Results for crystals that contain silicon: longitudinal speed of sound, elastic constant C12, elastic constant C33 and density

The table lists longitudinal speed of sound, elastic constant C12, elastic constant C33 and density for 11 crystals that contain silicon, calculated with PET-MAD-S 1.6 in UPET 0.3.1.

\begin{tabular}{lrrrr}
\hline
crystal & longitudinal speed of sound (km/s) & C12 (GPa) & C33 (GPa) & density (g/cm³) \\
\hline
TaSi (I4\_1md) & 5.4 & 164.8 & 236 & 10.296 \\
Si3Sn (P-4m2) & 6.0 & 32.1 & 114 & 3.588 \\
ZnSiN2 (R-3m) & 8.3 & 142.3 & 540 & 5.933 \\
YAgSi (P-62m) & 5.0 & 45.5 & 148 & 6.203 \\
GaPt6SiGe (P-6) & 3.7 & 198.2 & 197 & 16.398 \\
Zr4AlSiN2 (P-6m2) & 6.7 & 82.5 & 227 & 5.809 \\
SiGeSn2 (P-4m2) & 4.2 & 28.1 & 75 & 4.983 \\
Si2CN (R-3m) & 10.3 & 105.5 & 570 & 3.941 \\
Cd2SiGeO6 (R3) & 6.5 & 156.3 & 260 & 6.470 \\
Si7Ge2Sn7 (P3m1) & 4.6 & 36.2 & 119 & 4.573 \\
Mo2Si3Ge (P4mm) & 7.6 & 104.2 & 448 & 7.043 \\
\hline
\end{tabular}

Crystals with a higher longitudinal speed of sound mostly have a higher elastic constant C33 as well. Compare Si3Sn (longitudinal speed of sound 6.0 km/s, elastic constant C33 114 GPa) with GaPt6SiGe (longitudinal speed of sound 3.7 km/s, elastic constant C33 197 GPa). Here the crystal with the higher longitudinal speed of sound has the lower elastic constant C33.

The calculations leave open whether every crystal here can be made. Several may exist only on paper.